## Calculated mean nearest-neighbour distance, Poisson's ratio and bulk modulus of crystals that contain scandium

The table below lists the mean nearest-neighbour distance, Poisson's ratio and bulk modulus of 15 crystals that contain scandium, all calculated with PBEsol in VASP 6.6.1.

| crystal | structure | mean nearest-neighbour distance (Å) | Poisson's ratio | bulk modulus (GPa) |
|---|---|---|---|---|
| Sc2TiB6 | R-3m | 1.994 | 0.118 | 220 |
| ScSbO4 | Cmmm | 2.003 | 0.287 | 186 |
| YScF6 | Fm-3m | 2.034 | 0.321 | 87 |
| ScAlN2 | Pmmn | 2.074 | 0.213 | 231 |
| Ba2ScNbO6 | Fm-3m | 2.184 | 0.245 | 160 |
| YSc2AlN4 | R-3m | 2.217 | 0.233 | 205 |
| ScNbC2 | R-3m | 2.236 | 0.209 | 239 |
| Y2ScInN4 | I-4m2 | 2.309 | 0.247 | 178 |
| ScTi2N | P6_3/mmc | 2.318 | 0.262 | 122 |
| Sc2AlSi2 | Immm | 2.564 | 0.228 | 107 |
| Sc2CdSe4 | I-4 | 2.571 | 0.341 | 22 |
| ScTiRu2 | P4/mmm | 2.686 | 0.299 | 195 |
| ScNi | CsCl type | 2.706 | 0.316 | 120 |
| ScZn2 | I4/mmm | 2.712 | 0.267 | 85 |
| Sc4Sb3As | Pm-3m | 2.861 | 0.274 | 75 |

Of all the crystals in the table, ScNbC2 has the highest bulk modulus, 239 GPa, and Sc2CdSe4 the lowest, 22 GPa. On the whole, the bulk modulus is lower where the Poisson's ratio is higher. This is a tendency, not a strict law. Compare ScTiRu2 with Sc2AlSi2. The Poisson's ratio is 0.299 for ScTiRu2 and 0.228 for Sc2AlSi2, so that of ScTiRu2 is higher. Even so, the bulk modulus of ScTiRu2, 195 GPa, is higher than that of Sc2AlSi2, 107 GPa. The comparison of ScSbO4 with ScTi2N likewise runs against the trend. The Poisson's ratio of ScSbO4 is higher (0.287 versus 0.262), but its bulk modulus of 186 GPa is higher than the 122 GPa of ScTi2N.